Longitudinal speed of sound and maximum zone-centre phonon frequency without LO shift, calculated with SevenNet-l3i5 in SevenNet 0.13.0, for 12 crystals that contain tantalum. Values are below.

```
crystal      structure  longitudinal speed of sound (km/s)  max. phonon at Γ, no LO shift (cm⁻¹)
Ta3AgO8           Pmmn                                3.56                                962.21
Ta3Al3N8            Pm                                5.03                                895.84
TaNbAg2O6           R3                                4.54                                871.16
TaSi3Ge2C2          Pm                                5.51                                822.44
ScTaO4             P-1                                6.22                                768.43
TaNbC2            Pmma                                6.82                                736.71
TiTaNbC3          Imm2                                7.72                                648.89
Hf2TaC3          P-3m1                                6.11                                623.76
Ta3Mo3C2N           P3                                5.43                                522.41
TaNb2Co7Mo3        R3m                                5.70                                353.73
HfTaSi            Ima2                                4.51                                347.61
TaCo2Rh         P4/mmm                                4.82                                227.30
```

Maximum zone-centre phonon frequency without LO shift runs from 227.30 cm⁻¹ for TaCo2Rh up to 962.21 cm⁻¹ for Ta3AgO8. Longitudinal speed of sound and maximum zone-centre phonon frequency without LO shift do not follow each other here in any clear way. TaNbAg2O6 and HfTaSi have nearly the same longitudinal speed of sound (4.54 km/s and 4.51 km/s). Their maximum zone-centre phonon frequencies without LO shift differ clearly: 871.16 cm⁻¹ and 347.61 cm⁻¹.